For 9 crystals of three elements, I calculated the volume per atom, density and band gap with SCAN in GPAW 26.7.0. The results are in the table below.

```
crystal          structure  volume per atom (Å³)  density (g/cm³)  band gap (eV)
Hg2TeSe               P3m1                 31.70            7.958            0.0
AlGa4As5               I-4                 22.82            4.952            1.1
Al2AsP                P3m1                 21.62            3.069            2.1
Na3TlF6              Fm-3m                 15.69            4.100            4.1
K2SiF6               Fm-3m                 14.26            2.849            8.5
BaTaO3    cubic perovskite                 13.69            8.888            0.0
GaInN2                P3m1                 13.52            6.528            0.6
PbTiO3                P4mm                 13.11            7.676            2.1
PbTiO3    cubic perovskite                 12.18            8.264            2.0
```

The density and the band gap tend to move in opposite directions: crystals with a higher density mostly show a smaller band gap. This does not hold for PbTiO3 (P4mm) and AlGa4As5. The density of PbTiO3 (P4mm) is higher, at 7.676 g/cm³ against 4.952 g/cm³, but its band gap is larger, at 2.1 eV against 1.1 eV. The tendency does not hold for PbTiO3 (cubic perovskite) and GaInN2 either. Of these two, PbTiO3 (cubic perovskite) has the higher density (8.264 g/cm³ versus 6.528 g/cm³), and yet its band gap of 2.0 eV is larger than that of GaInN2, which is 0.6 eV.